Poisson's ratio and estimated Vickers hardness calculated for crystals that contain phosphorus

For 11 crystals that contain phosphorus, the Poisson's ratio and estimated Vickers hardness were obtained from PET-OMat-S calculations in UPET 0.3.1 and are collected in the following table. The synthesizability of these crystals cannot be inferred from calculations of this kind, and a number of them exist only on paper.

```
crystal,Poisson's ratio,estimated Vickers hardness (GPa)
In4SbAs2P (Cm),0.285,4
GaIn3Sb2AsP (Pm),0.266,4
AlIn2As2P (Imm2),0.273,5
GaIn5As2P4 (P1),0.267,5
Al2Ga2SbAs2P (Aem2),0.246,6
Al6As5P (Pm),0.258,6
Al2Ga2AsP3 (Amm2),0.247,7
GaInBP3 (Imm2),0.264,7
AlGa3P2N2 (Cmm2),0.247,10
BP (zinc blende),0.128,23
B2PN (Pmc2_1),0.138,32
```

In most cases, the Poisson's ratio is lower where the estimated Vickers hardness is higher. Contrary to this tendency, AlIn2As2P has a higher estimated Vickers hardness than GaIn3Sb2AsP (5 GPa against 4 GPa), while its Poisson's ratio is higher (0.273 against 0.266). For the 3 crystals that contain boron, the Poisson's ratio averages 0.177, against 0.261 for all other entries. Of all entries, In4SbAs2P shows the highest Poisson's ratio (0.285) and BP the lowest (0.128).